Computed values for crystals that contain magnesium: formation energy, effective hole mass, effective electron mass and band gap

For 9 crystals that contain magnesium we have calculated the formation energy, effective hole mass, effective electron mass and band gap with PBE, using GPAW 26.7.0, and the results are collected in the following table.

```
crystal	formation energy (eV/atom)	hole mass (mₑ)	electron mass (mₑ)	band gap (eV)
LaMgTlMoO6 (F-43m)	-2.2403	1.1	0.98	1.11
MgZnRh4O8 (F-43m)	-1.0379	2.5	0.57	0.78
MgPbSe2 (R3m)	-0.7806	0.7	0.51	1.24
MgZnH3F (Cm)	-0.6883	0.7	0.48	1.85
Mg3Al2S6 (Pnnm)	-1.2689	1.0	0.26	3.43
Mg6TeSe2S3 (P3m1)	-1.2589	0.5	0.23	1.41
MgZn6CdO8 (Cm)	-1.5052	0.5	0.15	0.78
MgCd3Se2S2 (P-42m)	-0.8134	0.3	0.13	1.17
Mg3Cd3Te5S (P31m)	-0.7295	0.3	0.12	1.28
```

A larger effective hole mass mostly goes together with a larger effective electron mass in this table, although some crystals depart from this. One departure from the rule is found in Mg3Al2S6, whose effective hole mass of 1.0 mₑ is larger than the 0.7 mₑ of MgPbSe2, while its effective electron mass of 0.26 mₑ is smaller than the 0.51 mₑ of MgPbSe2. Among the 3 crystals that contain oxygen, the mean effective hole mass is 1.4 mₑ. The remaining crystals have a mean of 0.6 mₑ.